## Calculated density, formation energy and volume per atom of crystals of space group Pm

Here we have calculated the density, formation energy and volume per atom for 15 crystals of space group Pm, using rev-vdW-DF2 as the method and CP2K 2026.2 as the program, and collected the results in a table.

```
crystal,density (g/cm³),formation energy (eV/atom),volume per atom (Å³)
Si3Ge4C,4.16,0.306,19.3
Al3GaInB3N8,4.50,-0.887,9.4
RbAuH2S2,4.56,-0.393,21.1
Si2Ge3SnN8,4.72,-0.272,12.7
ZnCd4HgS6,5.03,-0.678,25.0
Sn4TeSe3S4,5.15,-0.340,26.0
SiGe3Sn2N8,5.20,-0.010,13.6
Ti4Te5Se3,5.64,-0.879,26.2
NbWS4,6.10,-1.167,18.4
HfNb3Si2Ge2,8.17,-0.456,16.7
ReSeS,8.47,-0.351,19.4
W2Te3S,8.51,-0.182,25.5
Nb5Pt3Si8,8.60,-0.416,15.4
W4Te5Se3,9.03,-0.136,24.7
Ta5Pt3Si8,11.64,-0.328,15.3
```

Knowing the volume per atom of a crystal in this table does not tell us much about its density, since the two show no clear relation here. The link between these quantities is simple. Density is the mean atomic mass divided by the volume per atom, and if we work in u and Å³, multiplying by 1.6605 gives the value in g/cm³.

Reading down the column, we find that the volume per atom is largest for Ti4Te5Se3, at 26.2 Å³, and smallest for Al3GaInB3N8, at 9.4 Å³. It can also help to split the table into groups. The 3 crystals that contain nitrogen have a mean volume per atom of 11.9 Å³, while the rest have a mean of 21.1 Å³. ZnCd4HgS6 and W4Te5Se3 are close in volume per atom, at 25.0 Å³ and 24.7 Å³, but they differ clearly in density, which is 5.03 g/cm³ for ZnCd4HgS6 and 9.03 g/cm³ for W4Te5Se3. Keep in mind that this kind of calculation does not show whether all of these crystals can be made. Some of them are known only from theory.